Using GPAW with LDA, the defect formation energy and outward shift of the neighbours were calculated for 11 point defects in crystals that contain gallium, and the results are collected in the table below.

| crystal | crystal structure | defect | defect formation energy (eV) | mean outward shift of neighbours (Å) |
|---|---|---|---|---|
| GaAlAs2 | Cm | Al vacancy (site 2 of 3), cell of 23 atoms | 3.7 | -0.19 |
| Al2GaN3 | P-3m1 | Al-on-N antisite (next to 6 Al), cell of 24 atoms | 14.8 | 0.17 |
| GaAlP2 | Cm | Al-on-Ga antisite (site 2 of 2), cell of 32 atoms | -0.5 | -0.01 |
| AlGa3Sb4 | R3m | Sb vacancy (site 4 of 4), cell of 31 atoms | 2.9 | -0.39 |
| Al3Ga4As7 | Cm | As vacancy (site 4 of 7), cell of 27 atoms | 3.2 | -0.23 |
| Al2GaInS6 | R3 | Al vacancy (site 2 of 2), cell of 29 atoms | 6.0 | 0.04 |
| AlGa4As5 | Cm | Ga vacancy (site 1 of 4), cell of 29 atoms | 3.5 | -0.29 |
| BeGaAgS3 | P-1 | Ga vacancy, cell of 35 atoms | 3.2 | 0.15 |
| Ga2CS | R3m | Ga vacancy (4-fold site), cell of 27 atoms | 3.3 | 0.32 |
| Ga2AsP | Cmm2 | Ga vacancy (site 4 of 4), cell of 31 atoms | 3.8 | -0.27 |
| Ga5As4P | R3m | P-on-As antisite (site 4 of 4), cell of 30 atoms | -0.1 | -0.06 |

The defect formation energy ranges from -0.5 eV for the Al-on-Ga antisite in GaAlP2 up to 14.8 eV for the Al-on-N antisite in Al2GaN3. The outward shift of the neighbours and the defect formation energy do not seem to be related in any clear way for these crystals. A mean defect formation energy of 1.1 eV is found for the 3 crystals that contain phosphorus, while the other crystals have a mean of 5.1 eV.